## Band gaps of crystals that contain tellurium

For 12 crystals that contain tellurium, the band gaps were calculated with TASK using GPAW 26.7.0, and the results are given below. Structural relaxation had been done earlier with LDA, and those structures were used as input. The column for mean atomic mass was derived from the chemical formula, not calculated.

```json
[
  {"crystal": "Mg4TeSe3", "structure": "Cm", "mean atomic mass (u)": 57.7, "band gap (eV)": 4.40},
  {"crystal": "Zn4TeSe3", "structure": "Cm", "mean atomic mass (u)": 78.3, "band gap (eV)": 2.45},
  {"crystal": "MgZnTe2", "structure": "R3m", "mean atomic mass (u)": 86.2, "band gap (eV)": 2.84},
  {"crystal": "Sc2GeTe3Se", "structure": "Imm2", "mean atomic mass (u)": 89.2, "band gap (eV)": 0.50},
  {"crystal": "Cd2TeS", "structure": "P-4m2", "mean atomic mass (u)": 96.1, "band gap (eV)": 1.88},
  {"crystal": "Cd6Te3SeS2", "structure": "Cm", "mean atomic mass (u)": 100.0, "band gap (eV)": 1.93},
  {"crystal": "ZnCdTe2", "structure": "R3m", "mean atomic mass (u)": 108.2, "band gap (eV)": 2.18},
  {"crystal": "GeSb2Te3Se", "structure": "Imm2", "mean atomic mass (u)": 111.1, "band gap (eV)": 0.00},
  {"crystal": "FeRuTe4", "structure": "P2/m", "mean atomic mass (u)": 111.2, "band gap (eV)": 0.42},
  {"crystal": "HgZnTe2", "structure": "R3m", "mean atomic mass (u)": 130.3, "band gap (eV)": 1.08},
  {"crystal": "Pb3TeSeS", "structure": "P3m1", "mean atomic mass (u)": 143.4, "band gap (eV)": 1.23},
  {"crystal": "Hg6Te3SeS2", "structure": "Cm", "mean atomic mass (u)": 144.1, "band gap (eV)": 0.00}
]
```

A larger band gap generally went together with a lower mean atomic mass. Against this tendency, the mean atomic mass of ZnCdTe2 (108.2 u) was higher than that of Sc2GeTe3Se (89.2 u), even though its band gap was larger (2.18 eV against 0.50 eV). The comparison of Pb3TeSeS with GeSb2Te3Se gave another exception. Pb3TeSeS had the larger band gap, at 1.23 eV against 0.00 eV, and yet its mean atomic mass was higher, at 143.4 u against 111.1 u.